Listed here are 9 crystals that contain magnesium together with their band gap and effective electron mass, each calculated with r2SCAN in VASP. The structures used here are those obtained from a relaxation with PBEsol.

```
crystal            structure  band gap (eV)  electron mass (mₑ)
MgZrHfO5                Amm2          5.092               2.012
Mg3Al2O6                 R3m          4.406               0.366
MgTiO3      cubic perovskite          2.456               0.516
MgSc2S4               spinel          1.999               0.559
Mg2HfTiO6             P4/mmm          1.447               0.325
Mg3CdI2N2               Cmm2          1.392               0.267
MgScSe2I                P2/m          1.384               0.851
Mg4GeBr4               P-43m          1.137               0.150
Mg4SnTe4Se               R3m          0.514               0.237
```

On the whole, the band gap is larger where the effective electron mass is larger, though the tendency is not strict. The tendency does not hold for MgScSe2I and Mg3Al2O6. Although the effective electron mass of MgScSe2I is larger (0.851 mₑ, compared with 0.366 mₑ), its band gap of 1.384 eV is smaller than the 4.406 eV of Mg3Al2O6. The effective electron mass ranges from 0.150 mₑ for Mg4GeBr4 to 2.012 mₑ for MgZrHfO5.